This table holds calculated values, not measured ones: the minimum direct gaps of 7 crystals that contain lead, obtained with HSE06 in the unnamed plane-wave code. The geometries were fixed in advance by a relaxation with PBEsol, and these calculations used them as they were. Unlike the other columns, the mean atomic mass follows from the formula alone.

```
crystal                    minimum direct gap (eV)  mean atomic mass (u)
Hg3Pb3Te4Se2 (P3m1)                           0.88                 157.6
MgPb3Te2Se2 (R3m)                             1.02                 132.4
CsPbI3 (cubic perovskite)                     1.67                 144.2
CdPbSe2 (P3m1)                                2.30                 119.4
ZrTiPb2O6 (I4/m)                              3.61                  64.9
ZrHfPb2O6 (Pmm2)                              3.72                  78.0
NbInPb2O6 (Amm2)                              4.01                  71.8
```

- As a tendency, the mean atomic mass falls as the minimum direct gap rises in this table.
- CsPbI3 and MgPb3Te2Se2 go against this: with 1.67 eV against 1.02 eV, CsPbI3 has the larger minimum direct gap, while its mean atomic mass (144.2 u) is higher than that of MgPb3Te2Se2 (132.4 u).
- The largest minimum direct gap in the table belongs to NbInPb2O6, at 4.01 eV, and the smallest to Hg3Pb3Te4Se2, at 0.88 eV.